Densities of states near the Fermi level for a set of crystals that contain titanium

For this exercise we computed the densities of states near the Fermi level of 7 crystals that contain titanium with LDA, using FLEUR, and collected the results in the following table. The structures entering these calculations come from an earlier relaxation with PBEsol. Only the mean atomic mass stands apart here, as it is obtained from the formula and not from the calculations.

```
crystal      structure  mean atomic mass (u)  DOS within 0.2 eV of the Fermi level (states/eV per atom)
Ti3Ta2CuPt4       P4mm                   135                                                        0.9
TiNbSe4           R-3m                    76                                                        0.8
Ti2AlCo2Ir        Amm2                    72                                                        0.8
TiNiSi4           Amm2                    36                                                        0.6
Hf2Ti3CN4         I4mm                    57                                                        0.4
TiTaAl6           Cmmm                    49                                                        0.3
TiTaAlC          P-3m1                    67                                                        0.3
```

If you plot the density of states near the Fermi level against the mean atomic mass, most points follow a rising trend, so a higher mean atomic mass usually means a higher density of states near the Fermi level. Contrary to this tendency, TiTaAlC has a higher mean atomic mass than TiNiSi4 (67 u against 36 u), while its density of states near the Fermi level is lower (0.3 states/eV per atom against 0.6 states/eV per atom).